Calculated mean nearest-neighbour distance and surface energy of films with (111) faces

The following table reports the mean nearest-neighbour distance and surface energy of 15 films with (111) faces. All values were computed at the PET-OMat-S level with UPET 0.3.1.

```json
[
  {"crystal": "Fe(111)", "crystal structure": "bcc", "film": "7.2 Å", "mean nearest-neighbour distance (Å)": 2.38, "surface energy (J/m²)": 2.768},
  {"crystal": "Ta(111)", "crystal structure": "bcc", "film": "5.7 Å", "mean nearest-neighbour distance (Å)": 2.71, "surface energy (J/m²)": 2.599},
  {"crystal": "Ni(111)", "crystal structure": "fcc", "film": "18.0 Å", "mean nearest-neighbour distance (Å)": 2.47, "surface energy (J/m²)": 2.043},
  {"crystal": "Fe3Pt(111)", "crystal structure": "Cu3Au type", "film": "6.5 Å", "mean nearest-neighbour distance (Å)": 2.60, "surface energy (J/m²)": 1.963},
  {"crystal": "Ni3Si(111)", "crystal structure": "Cu3Au type", "film": "8.0 Å", "mean nearest-neighbour distance (Å)": 2.44, "surface energy (J/m²)": 1.873},
  {"crystal": "CuRu3(111)", "crystal structure": "Cu3Au type", "film": "4.3 Å", "mean nearest-neighbour distance (Å)": 2.53, "surface energy (J/m²)": 1.757},
  {"crystal": "MgZr3(111)", "crystal structure": "Cu3Au type", "film": "7.7 Å", "mean nearest-neighbour distance (Å)": 3.07, "surface energy (J/m²)": 1.378},
  {"crystal": "NiCu2(111)", "crystal structure": "fluorite", "film": "15.9 Å", "mean nearest-neighbour distance (Å)": 2.34, "surface energy (J/m²)": 1.180},
  {"crystal": "Au(111)", "crystal structure": "bcc", "film": "3.7 Å", "mean nearest-neighbour distance (Å)": 2.73, "surface energy (J/m²)": 0.977},
  {"crystal": "Al3Cu(111)", "crystal structure": "Cu3Au type", "film": "4.5 Å", "mean nearest-neighbour distance (Å)": 2.70, "surface energy (J/m²)": 0.739},
  {"crystal": "Ag(111)", "crystal structure": "fcc", "film": "4.8 Å", "mean nearest-neighbour distance (Å)": 2.93, "surface energy (J/m²)": 0.701},
  {"crystal": "Mg2Sn(111)", "crystal structure": "antifluorite", "film": "15.6 Å", "mean nearest-neighbour distance (Å)": 2.91, "surface energy (J/m²)": 0.429},
  {"crystal": "MgIn3(111)", "crystal structure": "Cu3Au type", "film": "10.7 Å", "mean nearest-neighbour distance (Å)": 3.23, "surface energy (J/m²)": 0.339},
  {"crystal": "Ba(111)", "crystal structure": "fcc", "film": "10.7 Å", "mean nearest-neighbour distance (Å)": 4.46, "surface energy (J/m²)": 0.186},
  {"crystal": "Cs2TaCl6(111)", "crystal structure": "Fm-3m", "film": "12.3 Å", "mean nearest-neighbour distance (Å)": 2.71, "surface energy (J/m²)": 0.047}
]
```

As a rule, though not without exceptions, crystals whose mean nearest-neighbour distance is larger have a lower surface energy. Not all crystals follow this pattern. The mean nearest-neighbour distance is larger for Ta(111) (2.71 Å) than for NiCu2(111) (2.34 Å), whereas the surface energy of Ta(111) (2.599 J/m²) is higher than that of NiCu2(111) (1.180 J/m²). The surface energy ranges from 0.047 J/m² for Cs2TaCl6(111) to 2.768 J/m² for Fe(111).